# Table of maximum atomic spin moment and maximum gap near the Fermi level for point defects in crystals that contain gallium

The values below are calculated, not measured. They give the maximum atomic spin moment and maximum gap near the Fermi level of 12 point defects in crystals that contain gallium, from LDA runs in CP2K 2026.2. The crystal structures were relaxed beforehand with r2SCAN.

| crystal | crystal structure | defect | max. spin moment of an atom (μB) | max. gap near the Fermi level (eV) |
|---|---|---|---|---|
| Zn2AlGa3O8 | R-3m | Zn-on-Ga antisite, cell of 28 atoms | 0.15 | 2.3 |
| Ga2O3 | R-3c | 8.33% As | 0.65 | 0.6 |
| Ga2SeS2 | I4_1md | Sn-doped, cell of 30 atoms | 0.33 | 0.9 |
| AlGa7N8 | Cm | Si-doped, cell of 48 atoms | 0.44 | 1.0 |
| CrGaO3 | R3c | 25% Ge | 3.33 | 1.2 |
| LaGaS2O | Pbcm | P-doped, cell of 40 atoms | 0.48 | 1.7 |
| Al5GaN6 | P31m | N vacancy (site 2 of 3), cell of 35 atoms | 0.33 | 2.7 |
| AlGaIn2N4 | I-4 | 25% Cd | 0.28 | 0.7 |
| AlGaS3 | Cm | Al vacancy (4-fold site), cell of 29 atoms | 0.52 | 0.7 |
| Al6GaP7 | Cm | P vacancy (site 6 of 7), cell of 41 atoms | 0.33 | 1.2 |
| ScAl2GaO6 | Imm2 | N-doped, cell of 40 atoms | 0.84 | 1.1 |
| Ga2TeS2 | I4_1md | As-doped, cell of 30 atoms | 0.83 | 1.3 |

The maximum atomic spin moment ranges from 0.15 μB for the Zn-on-Ga antisite in Zn2AlGa3O8 to 3.33 μB for CrGaO3 with 25% Ge. For these crystals, the maximum gap near the Fermi level and the maximum atomic spin moment do not seem to be related.